Bulk modulus and Poisson's ratio for a set of crystals of space group R-3m

For 9 crystals of space group R-3m, the bulk modulus and Poisson's ratio were calculated with PBE, using the unnamed plane-wave code. The values are given in the table below.

| crystal | bulk modulus (GPa) | Poisson's ratio |
|---|---|---|
| CdPbS2 | 61.76 | 0.3298 |
| Cr3AlCd2S8 | 81.33 | 0.3205 |
| Cd2SeS | 65.82 | 0.3016 |
| YSc4N5 | 187.85 | 0.1967 |
| Ni3SnPbS2 | 60.68 | 0.3104 |
| Sc3InN4 | 189.49 | 0.2329 |
| HfGeN2 | 158.53 | 0.2459 |
| Sc3GaN4 | 199.59 | 0.2610 |
| CrAl3Cd2S8 | 80.08 | 0.3134 |

The highest bulk modulus in the table is found for Sc3GaN4 (199.59 GPa), the lowest for Ni3SnPbS2 (60.68 GPa). A higher bulk modulus tends to go with a lower Poisson's ratio in this table. This does not hold for Cr3AlCd2S8 and Cd2SeS. The bulk modulus of Cr3AlCd2S8 is higher (81.33 GPa against 65.82 GPa), but its Poisson's ratio is higher (0.3205 against 0.3016). The 5 crystals that contain sulfur have a mean bulk modulus of 69.93 GPa, the others one of 183.87 GPa.